The table lists the elastic constant C11, Young's modulus and formation energy of 9 crystals that contain niobium, calculated with PET-OMAD-S in UPET.

\begin{tabular}{lrrr}
\hline
crystal & C11 (GPa) & Young's modulus (GPa) & formation energy (eV/atom) \\
\hline
NbCu3S4 (I-42m) & 106.9 & 47 & -0.55 \\
Ta4NbVN6 (P-6) & 477.4 & 428 & -1.27 \\
Nb6C5N (P-31m) & 508.9 & 382 & -0.71 \\
TaNbN (P4/nmm) & 365.8 & 252 & -0.86 \\
TaNbN2 (P4/mmm) & 533.4 & 404 & -1.14 \\
Nb3W (R-3m) & 223.9 & 104 & -0.01 \\
NbV4Mo (F-43m) & 262.3 & 134 & -0.01 \\
NbCu3Te4 (I-42m) & 71.5 & 31 & 0.00 \\
ZrTa3Nb4N8 (P3m1) & 500.1 & 419 & -1.39 \\
\hline
\end{tabular}

Where the formation energy is higher, the Young's modulus is mostly lower. Counter to this tendency, the Young's modulus of NbV4Mo (134 GPa) is higher than that of NbCu3S4 (47 GPa), even though the formation energy of NbV4Mo is higher (-0.01 eV/atom vs -0.55 eV/atom).